Calculations with PBE, performed in VASP 6.6.1, provide the formation energy, maximum atomic spin moment and volume per atom of the 7 crystals of space group I4/mmm gathered in the following table. The mean atomic mass simply reflects the formula of each crystal and is not a calculated result.

| crystal | formation energy (eV/atom) | mean atomic mass (u) | max. spin moment of an atom (μB) | volume per atom (Å³) |
|---|---|---|---|---|
| Ti4Ni4Ge7 | -0.51 | 62 | 0.00 | 14.29 |
| Co4W4Si7 | -0.36 | 78 | 0.00 | 12.50 |
| LuCr4Si8 | -0.24 | 47 | 0.00 | 13.22 |
| Zr6In16Fe7 | 0.02 | 96 | 2.29 | 19.90 |
| Ni2Cu | 0.03 | 60 | 0.46 | 11.22 |
| Co3Pd2 | 0.03 | 78 | 1.88 | 12.77 |
| Ni2Pd | 0.03 | 75 | 0.72 | 12.48 |

Crystals with a higher formation energy tend to have a larger maximum atomic spin moment as well. An example of an exception is provided by Ni2Cu and Zr6In16Fe7. The formation energy is higher for Ni2Cu (0.03 eV/atom) than for Zr6In16Fe7 (0.02 eV/atom), but the maximum atomic spin moment is smaller for Ni2Cu, at 0.46 μB against 2.29 μB.